**Crystals of space group I-42m that contain sulfur: calculated effective electron mass, density and lattice parameter a**

The values in this table were calculated, not taken from elsewhere: effective electron mass, density and lattice parameter a for 6 crystals of space group I-42m that contain sulfur, from LDA runs in CP2K 2026.2.

<table>
<tr><th>crystal</th><th>electron mass (mₑ)</th><th>density (g/cm³)</th><th>a (Å)</th></tr>
<tr><td>Zn4TeSe2S</td><td>0.10</td><td>5.405</td><td>5.63</td></tr>
<tr><td>GaCd2AgS4</td><td>0.10</td><td>4.919</td><td>5.70</td></tr>
<tr><td>Zn2GaAgS4</td><td>0.14</td><td>4.629</td><td>5.45</td></tr>
<tr><td>Zn2AlAgS4</td><td>0.18</td><td>4.208</td><td>5.42</td></tr>
<tr><td>Mg2ZnCdS4</td><td>0.19</td><td>3.364</td><td>5.63</td></tr>
<tr><td>Mg2AlAgS4</td><td>0.22</td><td>3.040</td><td>5.64</td></tr>
</table>

There was a general tendency for a larger effective electron mass to go with a lower density. Of all the crystals in the table, Zn4TeSe2S came out with the highest density, 5.405 g/cm³, while Mg2AlAgS4 came out with the lowest density, 3.040 g/cm³.